**Gap between filled and empty levels and outward shift of the neighbours computed for point defects in crystals that contain zirconium**

Calculated gap between filled and empty levels and outward shift of the neighbours of 13 point defects in crystals that contain zirconium (PBEsol, the unnamed code).

| crystal | crystal structure | defect | gap between filled and empty levels (eV) | mean outward shift of neighbours (Å) |
|---|---|---|---|---|
| Ca4ZrHf3S12 | Pm | S vacancy (site 10 of 12), cell of 39 atoms | 0.000 | 0.429 |
| ZrHfTi2O8 | Pm | O vacancy (site 3 of 8), cell of 23 atoms | 0.370 | -0.024 |
| ZrTiPb2O6 | Pmm2 | Pb vacancy, cell of 29 atoms | 1.146 | 0.212 |
| BaSrZrTiO6 | F-43m | Sr vacancy, cell of 39 atoms | 0.000 | 0.130 |
| ZrHfTeS3 | – | S-on-Te antisite, sheet, cell of 36 atoms | 0.000 | -0.043 |
| ZrHf2Te2S4 | – | Hf vacancy, sheet, cell of 35 atoms | 0.099 | 0.307 |
| Zr2HfTiO8 | I-42m | O vacancy (4-fold site), cell of 23 atoms | 0.554 | -0.135 |
| ZrHfTiGeO8 | I-4 | Zr-on-Ge antisite, cell of 60 atoms | 3.233 | 0.189 |
| ZrSeS | – | S vacancy, sheet, cell of 35 atoms | 0.000 | 0.401 |
| ZrTi3O8 | Pmm2 | O vacancy (site 5 of 6), cell of 47 atoms | 0.000 | 0.084 |
| SrZrTeO6 | P312 | O vacancy, cell of 26 atoms | 2.123 | 0.092 |
| ZrHf2TiO8 | I-4 | Ti vacancy, cell of 47 atoms | 0.089 | 0.240 |
| ScZrTaO6 | P4_2nm | Zr-on-Ta antisite, cell of 36 atoms | 0.000 | 0.086 |

Across the table, outward shift of the neighbours and gap between filled and empty levels vary without a clear relation. The outward shift of the neighbours ranges from -0.135 Å for the O vacancy in Zr2HfTiO8 to 0.429 Å for the S vacancy in Ca4ZrHf3S12.